Comparing crystals that contain germanium by density of states near the Fermi level, density and formation energy

The table below lists the density of states near the Fermi level, density and formation energy of 6 crystals that contain germanium, all calculated with PBEsol in the unnamed plane-wave code.

```
crystal            DOS within 0.2 eV of the Fermi level (states/eV per atom)  density (g/cm³)  formation energy (eV/atom)
Si2GeSn2 (Imm2)                                                         0.09            4.696                        0.12
Ti2Pd3WGe3 (Amm2)                                                       0.74            9.975                       -0.50
NbNiSi2Ge2 (C2)                                                         0.59            6.749                       -0.10
TiTaV2Ge2 (P4mm)                                                        0.45            8.919                       -0.54
ThCr2Ge2 (I4/mmm)                                                       0.69            8.995                       -0.36
Ge2BC2 (I4/mmm)                                                         0.15            5.018                        0.91
```

Where the density is higher, the formation energy is usually lower. The comparison of Ti2Pd3WGe3 with TiTaV2Ge2 goes against the trend. With 9.975 g/cm³ to 8.919 g/cm³, Ti2Pd3WGe3 has the higher density, but with -0.50 eV/atom to -0.54 eV/atom, its formation energy is the higher of the two. For formation energy, Ge2BC2 sits at the upper end of the table with 0.91 eV/atom and TiTaV2Ge2 at the lower end with -0.54 eV/atom.